For this report, the minimum optical phonon frequency, longitudinal speed of sound and Young's modulus of 17 crystals of space group I-42m were calculated with PBEsol using VASP 6.6.1, and the results are collected in the following table.

| crystal | min. optical phonon at Γ (cm⁻¹) | longitudinal speed of sound (km/s) | Young's modulus (GPa) |
|---|---|---|---|
| InCd2AuSe4 | 11.7 | 3.4 | 36.1 |
| CaCu2SnSe4 | 33.9 | 3.7 | 26.7 |
| HfBeAg2S4 | 37.5 | 4.1 | 31.6 |
| Rb3VO8 | 37.9 | 3.8 | 39.8 |
| CdCu2SiTe4 | 39.9 | 3.8 | 60.3 |
| LiAlCd2Te4 | 40.6 | 3.2 | 35.4 |
| In4BiP3 | 43.4 | 4.0 | 67.4 |
| InCd2CuSe4 | 46.7 | 3.8 | 49.8 |
| BeAg2GeS4 | 51.9 | 4.9 | 71.5 |
| In4SbP3 | 53.1 | 4.4 | 73.9 |
| In4AsP3 | 58.6 | 4.6 | 79.6 |
| Zn2InCuS4 | 79.4 | 5.1 | 80.8 |
| ZnCu2GeS4 | 80.5 | 5.5 | 94.4 |
| Al4SbAs2P | 84.3 | 5.8 | 95.7 |
| Zr3HfO8 | 85.3 | 6.4 | 201.3 |
| CaZn3O4 | 138.1 | 5.8 | 80.7 |
| Al4SeCN2 | 188.1 | 8.5 | 212.2 |

Of all the crystals in the table, Al4SeCN2 has the highest minimum optical phonon frequency at 188.1 cm⁻¹, while InCd2AuSe4 has the lowest minimum optical phonon frequency at 11.7 cm⁻¹. Crystals with a higher minimum optical phonon frequency tend to have a higher Young's modulus as well, although this is a general tendency and not a strict rule.

An example that breaks the trend is HfBeAg2S4, whose minimum optical phonon frequency of 37.5 cm⁻¹ is higher than the 11.7 cm⁻¹ of InCd2AuSe4, but whose Young's modulus of 31.6 GPa is lower than the 36.1 GPa of InCd2AuSe4. Another case that goes against the trend involves LiAlCd2Te4 and Rb3VO8, where the minimum optical phonon frequency of LiAlCd2Te4 (40.6 cm⁻¹) is higher than that of Rb3VO8 (37.9 cm⁻¹), while the Young's modulus of LiAlCd2Te4, at 35.4 GPa, is lower than that of Rb3VO8, at 39.8 GPa.